# Computed mean nearest-neighbour distance and formation energy of crystals that contain nitrogen

This table holds mean nearest-neighbour distance and formation energy of 10 crystals that contain nitrogen. None of it is measured. I calculated everything with PBEsol in VASP 6.6.1. The mean atomic mass follows from the formula alone.

| crystal | mean nearest-neighbour distance (Å) | formation energy (eV/atom) | mean atomic mass (u) |
|---|---|---|---|
| Nb2N3 (P-3m1) | 1.8465 | −1.013 | 45.57 |
| GaAl3N4 (Cc) | 1.8959 | −1.293 | 25.84 |
| AlGa9In2N12 (Cm) | 1.9455 | −0.573 | 43.84 |
| VRu2N3 (P-6) | 1.9638 | −0.047 | 49.18 |
| MgTiN2 (P6_3/mmc) | 2.1154 | −1.313 | 25.05 |
| HfCdN2 (P3m1) | 2.1658 | −0.913 | 79.73 |
| HfMo2N3 (P-6m2) | 2.1900 | −0.898 | 68.74 |
| Zr3Ta5N8 (Amm2) | 2.2057 | −1.492 | 80.65 |
| ZrHf5Al2N2 (Cm) | 2.3489 | −1.063 | 106.57 |
| In6Sb2As2PN (Cm) | 2.4914 | −0.018 | 93.94 |

I find no clear relation between the mean atomic mass and the formation energy in this table. The formation energy ranges from −1.492 eV/atom for Zr3Ta5N8 to −0.018 eV/atom for In6Sb2As2PN.